Results for crystals of space group Cmcm: band gap and mean nearest-neighbour distance

The table below covers 9 crystals of space group Cmcm. Its columns give the band gap and mean nearest-neighbour distance. None of these values was measured. They come from vdW-DF-C09 calculations in SIESTA 5.4.2. Mean atomic mass comes straight from the chemical formula, not from the calculations.

```
crystal   band gap (eV)  mean atomic mass (u)  mean nearest-neighbour distance (Å)
Ag2AuCl3          0.333                 86.51                               2.5922
CuSe              0.000                 71.26                               2.3687
WO3               1.087                 57.96                               1.8232
CdS               0.191                 72.23                               2.6477
In                0.000                114.82                               3.2819
LaTe3             0.000                130.43                               3.1925
MgMn2O4           0.235                 28.31                               1.9312
Si                0.488                 28.09                               2.3601
SnS               0.167                 75.38                               2.6370
```

In most cases a larger band gap goes with a smaller mean nearest-neighbour distance. The tendency does not always hold. For CdS the band gap is 0.191 eV, for CuSe it is 0.000 eV. The mean nearest-neighbour distance of CdS is 2.6477 Å, which is larger than the 2.3687 Å of CuSe.